# Crystals that contain phosphorus: calculated density and volume per atom

For 11 crystals that contain phosphorus, the density and volume per atom were calculated with rVV10 using VASP 6.6.1 and are given below. These calculations do not show whether all of these crystals can be made, and some exist only on paper.

```
crystal    structure  density (g/cm³)  volume per atom (Å³)
PH2C8OF3         P-1              1.9                11.568
PTeH2C8F3        P-1              2.6                13.205
LiPO3            R3m              1.9                14.900
BP          P6_3/mmc              2.1                16.496
CoPS3             C2              3.4                17.978
NiPS3           C2/m              3.3                18.861
PS2             C2/m              2.5                20.965
TiPBr           P3m1              3.9                22.482
GaP         P6_3/mmc              3.3                25.351
SiPbP2           R3m              4.6                26.719
InAgPCl        P-6m2              4.5                26.802
```

In this set, PH2C8OF3 has the smallest volume per atom, 11.568 Å³, and InAgPCl the largest, 26.802 Å³. As a tendency, the density is higher for the crystals with a larger volume per atom. BP does not follow this tendency: its volume per atom is larger than that of PTeH2C8F3 (16.496 Å³ compared with 13.205 Å³), yet its density is lower (2.1 g/cm³ compared with 2.6 g/cm³). The comparison of PS2 with CoPS3 likewise departs from the trend: with a larger volume per atom of 20.965 Å³ against 17.978 Å³, PS2 still has a lower density, 2.5 g/cm³ compared with 3.4 g/cm³. Density is obtained as the mean atomic mass over the volume per atom. For masses in u and volumes in Å³, the factor 1.6605 converts the result to g/cm³.